### Calculated distance to the site's neighbours and change in volume per atom of phosphorus-doped crystals

The distance to the site's neighbours and change in volume per atom of 18 phosphorus-doped crystals are listed below. They were computed with the unnamed plane-wave code, using r2SCAN+D3(BJ)-ATM.

```
crystal    crystal structure                                                                defect  mean distance to neighbours (Å)  change in volume (%)
LiNbO2              P6_3/mmc                                             P-doped, cell of 32 atoms                           2.3138                  5.47
Cu2PdO4               I4_1/a                                             P-doped, cell of 28 atoms                           2.2054                  2.90
Ge                  P6_3/mmc                                             P-doped, cell of 32 atoms                           2.4250                  0.08
ZrMoS4                 P-6m2   P-doped, −1.6% biaxial strain in the (0001) plane, cell of 24 atoms                           2.5875                 −0.15
ZrSn2SeS5               P3m1                                             P-doped, cell of 36 atoms                           2.6211                 −0.44
WMo3SeS7                P3m1                                             P-doped, cell of 48 atoms                           2.4125                 −0.45
Cd3SeS2                   Cm                                             P-doped, cell of 36 atoms                           2.4997                 −0.72
WMo3S8                  Pmm2                                             P-doped, cell of 24 atoms                           2.4097                 −1.02
As2Te3                  R-3m                                             P-doped, cell of 35 atoms                           2.8274                 −1.14
Sb2TeSe2                 R3m                                             P-doped, cell of 35 atoms                           2.8598                 −1.20
InAg2BSe4                I-4                                             P-doped, cell of 32 atoms                           1.9360                 −1.23
Ba3SnO                 Pm-3m                                             P-doped, cell of 35 atoms                           3.8016                 −1.55
MoSe2                    R3m  P-doped, −0.75% biaxial strain in the (0001) plane, cell of 36 atoms                           2.3964                 −1.64
Hf2TeSe2S               P3m1                                             P-doped, cell of 24 atoms                           2.5301                 −1.69
BiSbTe2Se                P-1                                             P-doped, cell of 30 atoms                           2.6746                 −1.93
AlCdBiTe                 R3m                                             P-doped, cell of 28 atoms                           2.4549                 −2.31
Bi2TeI                  R-3m                                             P-doped, cell of 32 atoms                           2.7308                 −2.78
GeBiTe3                P-31m                                             P-doped, cell of 30 atoms                           2.3043                 −3.28
```

The change in volume per atom of P-doped LiNbO2 is 5.47 %, the largest in the table. The change in volume per atom of P-doped GeBiTe3 is −3.28 %, the smallest. The distance to the site's neighbours does not follow the change in volume per atom in any clear way in this table. The mean change in volume per atom is 2.27 % for the 3 crystals that contain oxygen. It is −1.33 % for the remaining crystals.